## Table of band gaps: crystals that contain calcium

Calculated with PBE in CP2K: band gaps of 8 crystals that contain calcium. Mean atomic mass is a property of the formula, not a result of these runs.

```
crystal	mean atomic mass (u)	band gap (eV)
Ca2Pb3Sb3 (P-4m2)	133.4	0.0
Ca2AuN (Heusler)	72.8	0.2
CaNi2Ge2 (I4/mmm)	60.5	0.0
CaGaSi3 (Fmm2)	38.8	0.0
BaCaMn2O6 (Fm-3m)	38.3	0.0
Ca4ZnO5 (I4/mmm)	30.6	2.4
CaSnB2O6 (R-3)	27.6	3.7
CaLi4B2O6 (Pnnm)	14.3	4.8
```

Mean band gap: 2.7 eV for the 4 crystals that contain oxygen, 0.1 eV for the others. Sorting by band gap brings out an inverse trend. A larger band gap generally means a lower mean atomic mass. Against the trend, Ca2AuN has a larger band gap than BaCaMn2O6, 0.2 eV against 0.0 eV, and a mean atomic mass that is higher, 72.8 u against 38.3 u.